Below are calculated values of the formation energy, Debye temperature and longitudinal speed of sound for 11 crystals of four elements, obtained with SevenNet-0 in SevenNet 0.13.0.

\begin{tabular}{lrrr}
\hline
crystal & formation energy (eV/atom) & elastic Debye temperature (K) & longitudinal speed of sound (km/s) \\
\hline
ZrRuPb2O6 (C2/m) & -1.71 & 360 & 5.3 \\
ZrTiVN3 (P-3m1) & -1.42 & 547 & 7.4 \\
MnInAsSe (R3m) & -0.26 & 200 & 3.8 \\
Al2Ga4As3P3 (Cm) & -0.45 & 327 & 5.3 \\
MgHgTeSe (P3m1) & -0.58 & 141 & 3.0 \\
ScAl2RuO6 (R3) & -2.52 & 587 & 7.4 \\
BaSr2Nb3O9 (P-3m1) & -2.79 & 480 & 6.7 \\
AlGa2Ag3Se6 (C2) & -0.50 & 182 & 3.5 \\
ZrTi2NbO8 (Imm2) & -2.97 & 584 & 7.8 \\
Al2Ga5As6P (R3m) & -0.41 & 297 & 4.8 \\
Sc3Al2InN6 (Cm) & -1.28 & 708 & 8.5 \\
\hline
\end{tabular}

As a rule, though not in every case, the crystals with a higher formation energy are those with a lower Debye temperature. Sc3Al2InN6 and BaSr2Nb3O9 go against this tendency: with a formation energy of -1.28 eV/atom, Sc3Al2InN6 exceeds BaSr2Nb3O9 (-2.79 eV/atom) in this respect, yet its Debye temperature, 708 K, is higher than that of BaSr2Nb3O9, 480 K. A further case is Al2Ga5As6P compared with MgHgTeSe: the formation energy of Al2Ga5As6P is higher (-0.41 eV/atom against -0.58 eV/atom), and still its Debye temperature of 297 K is higher than the 141 K found for MgHgTeSe.

Calculations of this kind leave open whether every crystal here can be made, and some of them exist only on paper.